Mean nearest-neighbour distance and c-axis lattice thermal conductivity at 300 K of crystals that contain selenium: calculated values

Listed below are the mean nearest-neighbour distance and c-axis lattice thermal conductivity at 300 K of 12 crystals that contain selenium. All values were calculated at the PET-OMAD-S level, with UPET used throughout.

```
crystal     structure  mean nearest-neighbour distance (Å)  c-axis lattice thermal conductivity at 300 K (W/(m K))
MgBeSe2         P-4m2                               2.3373                                                      18
MgZn3SeS3        P3m1                               2.3525                                                       9
Zn3CdSe2S2       P3m1                               2.4003                                                       7
InCuSe2         I-42d                               2.4492                                                       6
In2CuAsSe2      I-4m2                               2.5103                                                       5
BPSe4             I-4                               2.0846                                                       5
InCuSe2          P3m1                               2.4510                                                       3
Cd3HgSe4         P3m1                               2.6375                                                       1
Zn3HgSe2S2       P3m1                               2.3983                                                       1
YTlSe2           R-3m                               2.9504                                                       1
NaInSe2          R-3m                               2.8240                                                       1
AlAgHg2Se4      I-42m                               2.4955                                                       0
```

The extremes of the c-axis lattice thermal conductivity at 300 K are given by MgBeSe2 with 18 W/(m K) at the upper end and by AlAgHg2Se4 with 0 W/(m K) at the lower end. A larger mean nearest-neighbour distance is, in most cases, accompanied by a lower c-axis lattice thermal conductivity at 300 K.

Not every pair fits. For In2CuAsSe2 the mean nearest-neighbour distance is 2.5103 Å and the c-axis lattice thermal conductivity at 300 K is 5 W/(m K). For Zn3HgSe2S2 they are 2.3983 Å and 1 W/(m K). The c-axis lattice thermal conductivity at 300 K of In2CuAsSe2 is higher, although its mean nearest-neighbour distance is larger. For Zn3CdSe2S2 relative to BPSe4, too, the tendency is not observed. With 2.4003 Å against 2.0846 Å, the mean nearest-neighbour distance of Zn3CdSe2S2 is larger, whereas its c-axis lattice thermal conductivity at 300 K of 7 W/(m K) is higher than the value of 5 W/(m K) found for BPSe4. The mean nearest-neighbour distance of MgBeSe2, 2.3373 Å, is close to that of MgZn3SeS3, 2.3525 Å. The c-axis lattice thermal conductivity at 300 K, however, is 18 W/(m K) for MgBeSe2 and 9 W/(m K) for MgZn3SeS3. For the 3 entries that contain mercury, the c-axis lattice thermal conductivity at 300 K averages 1 W/(m K). The remaining entries average 6 W/(m K).